Calculated band gap, volume per atom and lattice parameter c of crystals of space group C222

For 7 crystals of space group C222, the band gap, volume per atom and lattice parameter c were calculated with optPBE-vdW using VASP, and the results are given in the table.

| crystal | band gap (eV) | volume per atom (Å³) | c (Å) |
|---|---|---|---|
| Al5InSb6 | 0.85 | 31.5 | 6.3149 |
| Ti2VSi4Ge2 | 0.00 | 14.6 | 6.6104 |
| Al5InP6 | 1.78 | 21.8 | 5.5891 |
| Ti2NbSi4Ge2 | 0.00 | 15.2 | 6.6955 |
| Al5InAs6 | 1.27 | 24.6 | 5.8210 |
| Ti2MoSi4Ge2 | 0.00 | 14.8 | 6.6093 |
| Ti2TaSi4Ge2 | 0.00 | 15.2 | 6.6886 |

A broad positive relation between volume per atom and band gap is seen: the crystals with a larger volume per atom mostly show a larger band gap. An exception to this tendency is provided by Al5InSb6 and Al5InP6: Al5InSb6 has the larger volume per atom of the two (31.5 Å³ against 21.8 Å³), yet its band gap (0.85 eV) is smaller than that of Al5InP6 (1.78 eV).